Here we compare 8 films with (11-20) faces. For each one the table gives the mean nearest-neighbour distance and surface energy. The values come from Tersoff calculations in LAMMPS.

```
crystal       crystal structure    film  mean nearest-neighbour distance (Å)  surface energy (J/m²)
GaAs(11-20)            wurtzite  10.1 Å                               2.4412                    0.9
ZnO(11-20)             wurtzite   9.9 Å                               1.9356                    0.6
Si2C(11-20)                P3m1   9.6 Å                               1.9506                    1.3
SiC2(11-20)               P-3m1   4.4 Å                               1.5849                    1.7
Si5C3(11-20)               P3m1   4.8 Å                               1.8558                    1.6
Si7C(11-20)                P3m1   9.1 Å                               2.1569                    0.8
SiC(11-20)                 P3m1   7.7 Å                               1.7229                    2.3
Si3C(11-20)                 R3m  16.5 Å                               2.0067                    1.2
```

As a rule, a higher surface energy comes with a smaller mean nearest-neighbour distance. The rule is a tendency, not a law. ZnO(11-20) has a surface energy of 0.6 J/m² and a mean nearest-neighbour distance of 1.9356 Å. GaAs(11-20) has a higher surface energy, 0.9 J/m². Its mean nearest-neighbour distance, 2.4412 Å, is nonetheless larger. This pair goes against the trend. At the top of the surface energy scale stands SiC(11-20), with 2.3 J/m². At the bottom stands ZnO(11-20), with 0.6 J/m².